Calculated electron–phonon coupling constant, longitudinal speed of sound, phonon-limited resistivity at 300 K and minimum optical phonon frequency for crystals that contain molybdenum

Here we look at 8 crystals that contain molybdenum. For each one the table gives electron–phonon coupling constant, longitudinal speed of sound, phonon-limited resistivity at 300 K and minimum optical phonon frequency, calculated with PBEsol using the unnamed plane-wave code.

| crystal | structure | electron–phonon coupling λ | longitudinal speed of sound (km/s) | resistivity from phonons at 300 K (μΩ cm) | min. optical phonon at Γ (cm⁻¹) |
|---|---|---|---|---|---|
| NbMoN2 | Pnnm | 0.94 | 8.4 | 26.07 | 141.71 |
| TaWMo2N4 | Pmm2 | 0.92 | 7.2 | 30.21 | 127.43 |
| GaMo2C | R3m | 0.43 | 6.5 | 17.43 | 117.77 |
| IrMo7 | Pm-3 | 0.75 | 6.3 | 28.60 | 115.18 |
| Ti2RuMo | P4/mmm | 0.41 | 6.2 | 9.69 | 146.48 |
| TaWMo4 | Cmmm | 0.28 | 5.8 | 5.65 | 148.17 |
| TaMo2 | CdI2 type | 0.25 | 5.6 | 4.45 | 166.88 |
| TaMo2 | P-3m1 | 0.25 | 5.6 | 4.45 | 166.64 |

The minimum optical phonon frequency is highest for TaMo2 (CdI2 type) (166.88 cm⁻¹) and lowest for IrMo7 (115.18 cm⁻¹). Sorting the rows by phonon-limited resistivity at 300 K reveals a pattern. Crystals whose phonon-limited resistivity at 300 K is higher tend to have a minimum optical phonon frequency that is lower, though not in every case. NbMoN2 and GaMo2C go against this tendency. NbMoN2 has the higher phonon-limited resistivity at 300 K of the two (26.07 μΩ cm and 17.43 μΩ cm), but its minimum optical phonon frequency of 141.71 cm⁻¹ is higher than that of GaMo2C, which is 117.77 cm⁻¹.